### Computed band gap, ionisation energy and electron affinity for a set of films that contain niobium

The table below gives the band gap, ionisation energy and electron affinity of 13 films that contain niobium, as calculated with r2SCAN in VASP 6.6.1. Structural relaxation preceded these calculations and was carried out with PBEsol.

| crystal | crystal structure | film | band gap (eV) | ionisation energy (eV) | electron affinity (eV) |
|---|---|---|---|---|---|
| NbVO4(010) | Pmma | 3.9 Å | 0.157 | 4.5 | 4.327 |
| NbSi2C3(11-20) | P3m1 | 6.3 Å | 0.225 | 4.3 | 4.094 |
| Nb2Te3(010) | C2/m | 3.6 Å | 0.285 | 4.8 | 4.505 |
| LiNbO2(11-20) | P6_3/mmc | 7.2 Å | 0.521 | 3.0 | 2.501 |
| NbSiC2(11-20) | P6_3mc | 6.4 Å | 0.672 | 4.2 | 3.552 |
| NbNO(010) | P2_1/c | 10.0 Å | 1.083 | 3.1 | 2.026 |
| Ba2YNbO6(110) | – | 9 Å, O at the surface | 2.755 | 5.5 | 2.741 |
| LaNbSi2O8(100) | I-4m2 | 10.3 Å | 2.782 | 7.2 | 4.460 |
| TaNbO5(010) | P2_1/m | 3.8 Å | 3.110 | 7.0 | 3.917 |
| NbInO4(001) | P2/c | 7.7 Å | 3.124 | 6.8 | 3.706 |
| YNbO4(010) | P2/c | 10.8 Å | 3.551 | 7.3 | 3.771 |
| NbAlO4(100) | C2/m | 17.4 Å | 3.625 | 8.0 | 4.380 |
| NbGaO4(110) | C2/m | 7.2 Å | 4.032 | 7.7 | 3.624 |

The values of ionisation energy lie between 3.0 eV, found for LiNbO2(11-20), and 8.0 eV, found for NbAlO4(100). A tendency is apparent: the band gap is mostly larger in those crystals where the ionisation energy is higher. Compare NbVO4(010) and LiNbO2(11-20): the ionisation energy is higher for NbVO4(010) (4.5 eV against 3.0 eV), whereas the band gap of NbVO4(010) is smaller (0.157 eV against 0.521 eV). This does not follow the tendency. The mean ionisation energy is 6.0 eV for the 10 crystals that contain oxygen, as against 4.4 eV for the rest of the table.